Below are PBE+D3 values of volume per atom and band gap for 12 crystals that contain selenium, obtained with CP2K 2026.2. Mean atomic masses are taken from the formulas rather than computed.

\begin{tabular}{lrrrr}
\hline
crystal & structure & volume per atom (Å³) & mean atomic mass (u) & band gap (eV) \\
\hline
Na3Li5Se4 & P-43m & 20.66 & 35 & 2.70 \\
ZnCu2SnSe3S & Cm & 22.39 & 73 & 0.00 \\
Cu2ZnSnSe4 & I-42m & 23.36 & 78 & 0.00 \\
Zn2InAgSe4 & I-42m & 25.24 & 84 & 0.47 \\
GaSe & P-6m2 & 25.25 & 74 & 0.67 \\
Zn2TeSe & P3m1 & 25.87 & 84 & 0.51 \\
Cd2SeS & R3m & 27.23 & 84 & 0.65 \\
KTlSeO & Pmm2 & 28.02 & 85 & 0.00 \\
Te3Se & Im-3m & 29.91 & 115 & 0.00 \\
Te2Se & C2 & 30.83 & 111 & 0.19 \\
SrSbSe3 & R-3 & 32.49 & 89 & 1.21 \\
BaSe2 & C2/c & 33.07 & 98 & 0.61 \\
\hline
\end{tabular}

The volume per atom ranges from 20.66 Å³ for Na3Li5Se4 to 33.07 Å³ for BaSe2. Crystals with a higher mean atomic mass mostly have a larger volume per atom as well. One departure: Te3Se exceeds SrSbSe3 in mean atomic mass (115 u against 89 u), while its volume per atom of 29.91 Å³ is smaller than the 32.49 Å³ of SrSbSe3. The 4 crystals that contain zinc have a mean volume per atom of 24.21 Å³, against 28.43 Å³ for the rest.